Calculated density and volume per atom of crystals of space group R32

This table summarises the density and volume per atom of 6 crystals of space group R32. The values are not measured but were calculated with optB86b-vdW in VASP. Unlike the other quantities, the mean atomic mass is not calculated but derived from the chemical formula.

| crystal | density (g/cm³) | mean atomic mass (u) | volume per atom (Å³) |
|---|---|---|---|
| Au5Sn | 16.61 | 184 | 18.390 |
| AgAu5 | 17.33 | 182 | 17.450 |
| Au5Pd | 17.72 | 182 | 17.046 |
| W2MoC3 | 13.26 | 83 | 10.431 |
| Ta2VN3 | 12.42 | 76 | 10.136 |
| WMo2C3 | 10.97 | 69 | 10.388 |

At the extremes of the table are Au5Sn, whose volume per atom of 18.390 Å³ is the largest volume per atom listed, and Ta2VN3, whose volume per atom of 10.136 Å³ is the smallest volume per atom. The table shows a broad tendency for the volume per atom to follow the mean atomic mass: where the mean atomic mass is higher, the volume per atom is usually larger too. Ta2VN3 departs from this trend. Its mean atomic mass is higher than that of WMo2C3 (76 u against 69 u), yet its volume per atom is smaller (10.136 Å³ against 10.388 Å³). Of the crystals in the table, 3 contain gold. Their mean volume per atom is 17.629 Å³, while that of the remaining crystals is 10.318 Å³.